Films with (010) faces that contain silicon: density of states near the Fermi level, work function and mean nearest-neighbour distance

For 15 films with (010) faces that contain silicon I calculated the density of states near the Fermi level, work function and mean nearest-neighbour distance with r2SCAN, using the unnamed code, and collected the results in the table below.

| crystal | crystal structure | film | DOS within 0.2 eV of the Fermi level (states/eV per atom) | work function (eV) | mean nearest-neighbour distance (Å) |
|---|---|---|---|---|---|
| Si7C(010) | Cm | 9.1 Å | 0.23 | 5.00 | 2.099 |
| Co2PtIrSi4(010) | – | 12 Å, Ir at the surface | 0.29 | 4.86 | 2.270 |
| CoCuSi2(010) | – | 11 Å, Cu at the surface | 0.47 | 3.96 | 2.285 |
| NiPtSi2(010) | Pmc2_1 | 11.5 Å | 0.48 | 4.69 | 2.312 |
| ZrHfCo4Si4(010) | C2/m | 5.5 Å | 0.93 | 4.54 | 2.314 |
| NiPt3Si4(010) | P2_1/m | 5.3 Å | 0.42 | 4.76 | 2.315 |
| Ni2Pd4Si3(010) | Amm2 | 10.6 Å | 0.28 | 4.72 | 2.340 |
| NiPdSiGe(010) | Pmc2_1 | 11.9 Å | 0.43 | 4.25 | 2.352 |
| NiPt5SiGe3(010) | Amm2 | 6.9 Å | 0.45 | 4.93 | 2.406 |
| Pd2SiGe(010) | Pmc2_1 | 12.3 Å | 0.40 | 4.31 | 2.441 |
| ZrTiSi2(010) | Pmc2_1 | 5.1 Å | 1.07 | 3.92 | 2.513 |
| WMoSi3Ge(010) | Amm2 | 9.1 Å | 0.41 | 4.25 | 2.531 |
| TiSiGe(010) | Fdd2 | 6.5 Å | 0.91 | 3.93 | 2.577 |
| Th2SiGe(010) | Pmc2_1 | 5.9 Å | 1.06 | 3.14 | 2.826 |
| Ba3Al2Si2(010) | – | 10 Å, Ba at the surface | 0.64 | 2.78 | 2.881 |

Looking down the columns, crystals with a larger work function usually show a smaller mean nearest-neighbour distance. Compare NiPt5SiGe3(010) with CoCuSi2(010). Although NiPt5SiGe3(010) has the larger work function, 4.93 eV against 3.96 eV, its mean nearest-neighbour distance of 2.406 Å is larger than that of CoCuSi2(010), 2.285 Å.